This section reports the distance to the site's neighbours and change in volume per atom of 8 cadmium-doped crystals. The values were computed at the CHGNet 0.3.0+D3(BJ) level using the chgnet package.

```
crystal        crystal structure                                                                defect  mean distance to neighbours (Å)  change in volume (%)
BaAl2O4                   P6_322                                            Cd-doped, cell of 42 atoms                             2.12                   3.0
Ga4SeS3                     P3m1                                            Cd-doped, cell of 32 atoms                             2.52                   1.5
ScAl2GaN4                     Pm                                            Cd-doped, cell of 32 atoms                             2.25                   2.5
MgZnGe2O6                     R3                                            Cd-doped, cell of 40 atoms                             2.15                   1.8
ZnGa2S4                      I-4                                            Cd-doped, cell of 35 atoms                             2.53                   1.4
Al3GaO6                       R3                                            Cd-doped, cell of 40 atoms                             2.23                   2.6
InSe                    P6_3/mmc  Cd-doped, −4.5% biaxial strain in the (0001) plane, cell of 32 atoms                             2.69                   0.0
Al2GaInSb2As2                 Pm   Cd-doped, +1.2% biaxial strain in the (001) plane, cell of 32 atoms                             2.74                   0.3
```

- The change in volume per atom ranges from 0.0 % for Cd-doped InSe to 3.0 % for Cd-doped BaAl2O4.
- The distance to the site's neighbours and the change in volume per atom tend to move in opposite directions.
- The tendency does not hold for Cd-doped ScAl2GaN4 and Cd-doped MgZnGe2O6: Cd-doped ScAl2GaN4 has the larger distance to the site's neighbours, 2.25 Å against 2.15 Å, but a larger change in volume per atom, 2.5 % against 1.8 %.
- The 3 crystals that contain oxygen have a mean change in volume per atom of 2.5 %. For the others, the mean is 1.1 %.